Below are the outward shift of the neighbours and defect formation energy for 12 point defects in crystals that contain tantalum. All values were calculated with PBE+D3(BJ) using GPAW 26.7.0.

| crystal | crystal structure | defect | mean outward shift of neighbours (Å) | defect formation energy (eV) |
|---|---|---|---|---|
| Ta2WMoS8 | Pmm2 | Ta vacancy (site 1 of 2), cell of 23 atoms | 0.03 | 6.4 |
| TaWMo2Se8 | Pmm2 | Mo vacancy (site 2 of 2), cell of 23 atoms | -0.04 | 5.3 |
| TaNbSe3S | P3m1 | Ta vacancy, cell of 23 atoms | -0.02 | 4.0 |
| TaMoSe3S | P3m1 | Ta vacancy, cell of 23 atoms | -0.01 | 3.8 |
| TaSnSe4 | P2/m | Ta vacancy, cell of 23 atoms | 0.16 | 3.7 |
| Ta2ReWS8 | Pmm2 | S vacancy (next to 2 Ta and 1 W), cell of 23 atoms | -0.08 | 3.3 |
| TaNbTe4 | P-6m2 | Te vacancy (next to 3 Ta), cell of 23 atoms | -0.22 | 2.8 |
| TaMoTeS3 | P3m1 | Te vacancy, cell of 23 atoms | -0.06 | 2.3 |
| TaVSe4 | P-6m2 | Se vacancy (next to 3 V), −0.8% biaxial strain in the (0001) plane, cell of 23 atoms | 0.26 | 2.1 |
| TaWS4 | P-6m2 | W-on-Ta antisite, cell of 24 atoms | -0.03 | 0.6 |
| TaMoSe2S2 | P-6m2 | Ta-on-Mo antisite, cell of 24 atoms | 0.03 | -0.2 |
| TaWMo2S8 | Pmm2 | Ta-on-Mo antisite (site 1 of 2), cell of 24 atoms | 0.03 | -0.5 |

No clear connection between outward shift of the neighbours and defect formation energy appears among the crystals listed. The 6 crystals that contain selenium have a mean outward shift of the neighbours of 0.06 Å. For the others, the mean is -0.06 Å. The outward shift of the neighbours ranges from -0.22 Å for the Te vacancy in TaNbTe4 to 0.26 Å for the Se vacancy in TaVSe4.

Here the defects are treated as neutral, with their energies given for exchange of atoms with the pure elements.